## Densities of states near the Fermi level of crystals of space group P6_3/mmc

We use Quantum ESPRESSO with WC to calculate the densities of states near the Fermi level of 7 crystals of space group P6_3/mmc. The table shows the results. The crystal structures come from an earlier relaxation with PBE. We obtain the mean atomic mass from the formula, not from the calculations.

| crystal | DOS within 0.2 eV of the Fermi level (states/eV per atom) | mean atomic mass (u) |
|---|---|---|
| TiCuSb | 1.164 | 77.72 |
| Zr2AlN | 0.388 | 55.86 |
| HfC | 0.089 | 95.25 |
| ScHf3 | 0.740 | 145.11 |
| Hf2S | 0.443 | 129.68 |
| Li2Pt | 0.138 | 69.65 |
| Sc3Cd | 1.497 | 61.82 |

Sorting the crystals by mean atomic mass does not bring the density of states near the Fermi level into any clear order. The density of states near the Fermi level ranges from 0.089 states/eV per atom for HfC up to 1.497 states/eV per atom for Sc3Cd.